Calculated values, r2SCAN in VASP: band gap on the k-point mesh and net spin moment per atom for 17 crystals that contain silver, one row per crystal. Before these runs, the structures were relaxed with PBE+U. A gap below 0.1 eV counts as zero. Unlike the other columns, the mean atomic mass is not computed but read off the formula.

| crystal | structure | gap on the k-point mesh (eV) | mean atomic mass (u) | net moment per atom (μB) |
|---|---|---|---|---|
| KCoAg2O3 | Pnma | 0.78 | 51.68 | 0.000 |
| Al3Fe2AgO8 | R3m | 0.30 | 30.61 | 0.000 |
| Co2Ag2Ge2O7 | Ama2 | 0.44 | 45.45 | 0.000 |
| GaCoAg2F7 | Imma | 0.81 | 43.40 | 0.000 |
| YV2AgO6 | Pmn2_1 | 0.30 | 39.47 | 0.000 |
| Ni3AgO4 | Fm-3m | 0.00 | 43.49 | 0.125 |
| TiNiAgO4 | Imma | 0.00 | 39.78 | 0.143 |
| CrAg4SnO6 | P6_322 | 0.00 | 58.18 | 0.167 |
| MnAg8O6 | R-3 | 0.00 | 67.59 | 0.194 |
| MnCo3Ag3O8 | R-3m | 1.07 | 45.56 | 0.200 |
| LiCoAgF4 | P2 | 1.48 | 35.68 | 0.214 |
| FeCoAgF6 | P4_2nm | 0.76 | 37.40 | 0.222 |
| V2CoAg2O7 | P-42_1m | 1.46 | 40.71 | 0.249 |
| CrAg2OF4 | Cmc2_1 | 0.00 | 44.97 | 0.250 |
| MgCrAg2F7 | Imma | 2.10 | 38.64 | 0.273 |
| CrCoAgO4 | Imma | 0.00 | 40.40 | 0.286 |
| CrAgPdF6 | P-31c | 0.78 | 42.25 | 0.556 |

I split the table: the 5 crystals that contain chromium average 0.306 μB in net spin moment per atom, the remaining ones 0.112 μB. There is no clear trend linking the band gap on the k-point mesh to the net spin moment per atom across these rows.